# Young's modulus, transverse speed of sound, Poisson's ratio and density for crystals of four elements

We calculated the Young's modulus, transverse speed of sound, Poisson's ratio and density of 6 crystals of four elements with PBEsol, using Quantum ESPRESSO 7.5, and the results are listed below.

\begin{tabular}{lrrrrr}
\hline
crystal & structure & Young's modulus (GPa) & transverse speed of sound (km/s) & Poisson's ratio & density (g/cm³) \\
\hline
K2Li2SeS & Imma & 43.6 & 2.64 & 0.24 & 2.524 \\
Na2Mg2CS & P4mm & 61.1 & 3.35 & 0.27 & 2.137 \\
Na2TaNbO6 & R3 & 171.2 & 3.40 & 0.28 & 5.839 \\
Sc2AsPO8 & I-4m2 & 194.9 & 4.31 & 0.30 & 4.049 \\
SrGe2PbO6 & Fm-3m & 292.3 & 3.86 & 0.23 & 7.956 \\
AlGa2SbAs2 & I-4m2 & 93.0 & 2.74 & 0.26 & 4.929 \\
\hline
\end{tabular}

If you compare pairs of crystals, the one with the higher density mostly also has the higher Young's modulus. The tendency does not hold for K2Li2SeS and Na2Mg2CS. The density of K2Li2SeS is 2.524 g/cm³ and that of Na2Mg2CS is 2.137 g/cm³, but the Young's modulus of K2Li2SeS (43.6 GPa) is lower than that of Na2Mg2CS (61.1 GPa). SrGe2PbO6 comes out on top in density, at 7.956 g/cm³, while Na2Mg2CS sits at the bottom with 2.137 g/cm³.